The table below lists the calculated volume per atom, density of states near the Fermi level and Fermi velocity of 12 crystals that contain silver. All values were obtained with PBEsol in VASP.

| crystal | structure | volume per atom (Å³) | DOS within 0.2 eV of the Fermi level (states/eV per atom) | mean Fermi velocity (×10⁵ m/s) |
|---|---|---|---|---|
| MnAgO2 | R-3m | 11.21 | 0.50 | 2.67 |
| NiAgAsCl | R3m | 17.33 | 0.66 | 2.81 |
| AgMo3 | P2/m | 15.66 | 0.81 | 3.88 |
| NiCu2Ag | P-3m1 | 12.56 | 0.53 | 5.39 |
| BaAlAg2 | R-3m | 26.05 | 0.55 | 5.76 |
| Ag3Sb | P-6m2 | 19.20 | 0.34 | 9.81 |
| ZnAgSb | half-Heusler | 21.31 | 0.31 | 10.01 |
| Ag2PdSn | F-43m | 17.16 | 0.33 | 10.08 |
| CuAgSn2 | P-3m1 | 20.33 | 0.34 | 10.76 |
| AlCuAgPt | F-43m | 14.41 | 0.31 | 10.79 |
| Ag3Au | Fm-3m | 16.81 | 0.27 | 12.83 |
| MgZnAg2 | Heusler | 16.20 | 0.26 | 13.42 |

Across these crystals, knowing the Fermi velocity says little about the volume per atom.